# Table of density and mean nearest-neighbour distance for crystals that contain gold

This table collects calculated density and mean nearest-neighbour distance for 14 crystals that contain gold, obtained with r2SCAN in the unnamed code. The mean atomic mass requires no calculation beyond the formula itself.

| crystal | structure | mean atomic mass (u) | density (g/cm³) | mean nearest-neighbour distance (Å) |
|---|---|---|---|---|
| Al4CuAu | Cmme | 61.4 | 6.4 | 2.57 |
| SrAuSi3 | I4mm | 73.8 | 6.3 | 2.67 |
| Mg2AgAu | Heusler | 88.4 | 8.3 | 2.84 |
| LiGaAu | half-Heusler | 91.2 | 8.3 | 2.61 |
| In4Cu7Au | P2/m | 91.8 | 10.0 | 2.64 |
| Ga3Au | Pm-3n | 101.5 | 9.4 | 2.69 |
| Al2AuPt | P2_1/c | 111.5 | 11.3 | 2.52 |
| GaAu | P4/nmm | 133.3 | 12.6 | 2.58 |
| In3Au | P6_3/mmc | 135.4 | 8.4 | 2.85 |
| In3Au | Pm-3n | 135.4 | 9.5 | 2.96 |
| AuBr | rock salt | 138.4 | 9.7 | 2.87 |
| NaAuPb | Fmmm | 142.4 | 9.7 | 2.98 |
| InAuSn | half-Heusler | 143.5 | 9.8 | 2.87 |
| Au2SnBi | P-6m2 | 180.4 | 12.2 | 2.85 |

Crystals with a higher density mostly have a higher mean atomic mass as well, though not without exception. In4Cu7Au has a higher density than In3Au (P6_3/mmc) (10.0 g/cm³ against 8.4 g/cm³), yet its mean atomic mass is lower: 91.8 u against 135.4 u. The atoms of In3Au (P6_3/mmc) take up more room than those of In4Cu7Au, with 26.7 Å³ against 15.2 Å³ per atom. That is why it is less dense despite its heavier atoms, since density is mean atomic mass over volume per atom. GaAu and NaAuPb also break the tendency: GaAu has the higher density, 12.6 g/cm³ compared with 9.7 g/cm³, while its mean atomic mass of 133.3 u is lower than the 142.4 u of NaAuPb. The heavier atoms of NaAuPb do not make it the denser crystal, because they take up more room (24.5 Å³ per atom against 17.6 Å³ for GaAu). Since density is mean atomic mass over volume per atom, this difference in volume decides the comparison. Of all entries, GaAu has the highest density, 12.6 g/cm³, and SrAuSi3 the lowest, 6.3 g/cm³.